**Crystals that contain aluminium: formation energy, mean nearest-neighbour distance and density**

We calculate the formation energy, mean nearest-neighbour distance and density of 9 crystals that contain aluminium with rev-vdW-DF2, running VASP, and collect the results in this table. The mean atomic mass column needs only the formula of each crystal, not a calculation.

```
crystal	formation energy (eV/atom)	mean nearest-neighbour distance (Å)	density (g/cm³)	mean atomic mass (u)
ScAlB2N4 (P-6m2)	-0.15	1.76	2.8	18.7
Ta2Al3Ir (P6_3/mmc)	-0.56	2.63	11.5	105.8
Al3B5As8 (Pm)	0.12	2.08	4.5	45.9
Ta2Al3Rh (P6_3/mmc)	-0.54	2.62	9.9	91.0
AlIn3Se4 (P1)	-0.55	2.55	5.0	85.9
InAlN2 (P3m1)	-0.49	2.00	5.8	42.5
AlP2N3 (C2/m)	-0.26	1.72	3.0	21.8
Al2GaSb3As4P2 (Cm)	-0.12	2.50	4.8	70.9
AlGaSbAs (R3m)	-0.22	2.53	4.6	73.3
```

Crystals with a higher formation energy mostly have a lower density. Al2GaSb3As4P2 breaks the pattern relative to AlP2N3. Its formation energy is higher (−0.12 eV/atom against −0.26 eV/atom), while its density is higher (4.8 g/cm³ against 3.0 g/cm³). Nearly equal formation energies (−0.54 eV/atom for Ta2Al3Rh, −0.55 eV/atom for AlIn3Se4) go with clearly different densities (9.9 g/cm³ and 5.0 g/cm³).